# Crystals of space group I4mm compared by minimum optical phonon frequency and elastic constant C44

Below are minimum optical phonon frequency and elastic constant C44 of 14 crystals of space group I4mm, calculated with SevenNet-0 using SevenNet.

```
crystal    min. optical phonon at Γ (cm⁻¹)  C44 (GPa)
ZrNbCrN3                             72.87      53.39
VSiGe                               111.42      67.77
WSiGe                               102.99      48.11
La3ScIn4                             41.82      10.23
ScIrSi3                              78.90      20.65
BaFe2AsP                             71.55      25.38
EuAlGa3                              46.37       9.22
MoSiGe                              120.53      49.33
GdMn2AlAs                           105.70      38.29
BaCo2AsP                             73.13      31.02
ZrTiVN3                             106.00      66.03
W3MoSi7Ge                            65.82      51.58
In2Ni3Pd                             58.40       5.77
Zr2HfCN2                            103.58      94.71
```

A higher elastic constant C44 usually goes with a higher minimum optical phonon frequency. An exception: ZrNbCrN3 has a higher elastic constant C44 than GdMn2AlAs (53.39 GPa, 38.29 GPa), and still its minimum optical phonon frequency is lower (72.87 cm⁻¹, 105.70 cm⁻¹). MoSiGe has the highest minimum optical phonon frequency (120.53 cm⁻¹), La3ScIn4 the lowest (41.82 cm⁻¹). The minimum optical phonon frequency averages 100.19 cm⁻¹ over the 4 crystals that contain germanium and 75.83 cm⁻¹ over the rest.